### Values of mean nearest-neighbour distance and surface energy across films with (110) faces

For this entry we calculated the mean nearest-neighbour distance and surface energy of 8 films with (110) faces, using CHGNet 0.3.0+D3(BJ) as implemented in the chgnet package.

```json
[
  {"crystal": "GaP(110)", "crystal structure": "zinc blende", "film": "5.8 Å", "mean nearest-neighbour distance (Å)": 2.33, "surface energy (J/m²)": 0.73},
  {"crystal": "Sc2Si2O7(110)", "crystal structure": "C2/m", "film": "10.1 Å", "mean nearest-neighbour distance (Å)": 1.71, "surface energy (J/m²)": 0.92},
  {"crystal": "AlSb(110)", "crystal structure": "zinc blende", "film": "13.1 Å", "mean nearest-neighbour distance (Å)": 2.63, "surface energy (J/m²)": 0.53},
  {"crystal": "LiAgTe(110)", "crystal structure": "half-Heusler", "film": "6.9 Å", "mean nearest-neighbour distance (Å)": 2.75, "surface energy (J/m²)": 0.45},
  {"crystal": "MgSiAs2(110)", "crystal structure": "I-42d", "film": "8.4 Å", "mean nearest-neighbour distance (Å)": 2.38, "surface energy (J/m²)": 0.67},
  {"crystal": "TaBiO4(110)", "crystal structure": "I4_1/amd", "film": "8.0 Å", "mean nearest-neighbour distance (Å)": 1.94, "surface energy (J/m²)": 0.77},
  {"crystal": "ZnSe(110)", "crystal structure": "zinc blende", "film": "11.9 Å", "mean nearest-neighbour distance (Å)": 2.43, "surface energy (J/m²)": 0.51},
  {"crystal": "BeSe(110)", "crystal structure": "zinc blende", "film": "9.0 Å", "mean nearest-neighbour distance (Å)": 2.15, "surface energy (J/m²)": 0.72}
]
```

On the whole, the mean nearest-neighbour distance goes down as the surface energy goes up. Expect some exceptions. Take GaP(110) (surface energy 0.73 J/m², mean nearest-neighbour distance 2.33 Å) and BeSe(110) (surface energy 0.72 J/m², mean nearest-neighbour distance 2.15 Å). The first has the higher surface energy, but its mean nearest-neighbour distance is larger, which goes against the trend.